For 10 crystals of space group F-43m that contain sulfur I computed the lattice parameters a using SevenNet-l3i5 as implemented in SevenNet. The values are collected below. I did not calculate the mean atomic mass. It comes from the chemical formula alone.

| crystal | mean atomic mass (u) | a (Å) |
|---|---|---|
| ZnSO4 | 27 | 7.847 |
| CaSO4 | 23 | 8.511 |
| V4GaS8 | 41 | 9.729 |
| AlMo4S8 | 51 | 9.817 |
| Mn4ZnCdS8 | 47 | 9.937 |
| Cr4AlCuS8 | 40 | 9.969 |
| LiTi4CuS8 | 37 | 10.085 |
| MoSBr | 69 | 10.100 |
| LiHf4CuS8 | 74 | 10.428 |
| LiZr4CuS8 | 49 | 10.534 |

I see the mean atomic mass and the lattice parameter a rising together in most cases: a crystal with a higher mean atomic mass usually has a larger lattice parameter a. AlMo4S8 does not fit this: its mean atomic mass is higher than that of LiTi4CuS8 (51 u against 37 u), yet its lattice parameter a is smaller (9.817 Å against 10.085 Å).

LiZr4CuS8 has the largest lattice parameter a in the table, 10.534 Å, and ZnSO4 the smallest, 7.847 Å. In the series LiTi4CuS8 10.085 Å, LiZr4CuS8 10.534 Å, LiHf4CuS8 10.428 Å, where only one element changes down its group, the lattice parameter a does not change in one direction.